Here we collect the density and mean nearest-neighbour distance of 14 crystals of space group Cmmm. The values come from calculations with PBE, run in CP2K. The mean atomic mass is not a calculated result. It follows from the formula.

```
crystal,density (g/cm³),mean nearest-neighbour distance (Å),mean atomic mass (u)
TiRe,12.75,2.663,117
La2TaAlO7,6.13,2.119,54
PtIrO4,11.24,1.986,75
HfTiN,9.55,2.139,80
MgZnO2,3.87,1.983,30
TaAsTe4,6.67,2.800,128
TaAlO4,7.16,1.959,45
Ge3SnSe4,5.61,2.854,82
TaNb,12.44,2.874,137
Al3Ag,4.65,2.866,47
TaWSi4,9.31,2.662,80
W2SO9,5.65,1.783,45
Cs4Br3Cl,4.00,3.761,101
NbAl8CuRh2,4.43,2.593,48
```

The mean nearest-neighbour distance tends to follow the mean atomic mass. When the mean atomic mass is higher, the mean nearest-neighbour distance is mostly larger. HfTiN and Al3Ag break the pattern. The mean atomic mass is 80 u for HfTiN and 47 u for Al3Ag. The mean nearest-neighbour distance is 2.139 Å for HfTiN and 2.866 Å for Al3Ag, so that of HfTiN is smaller.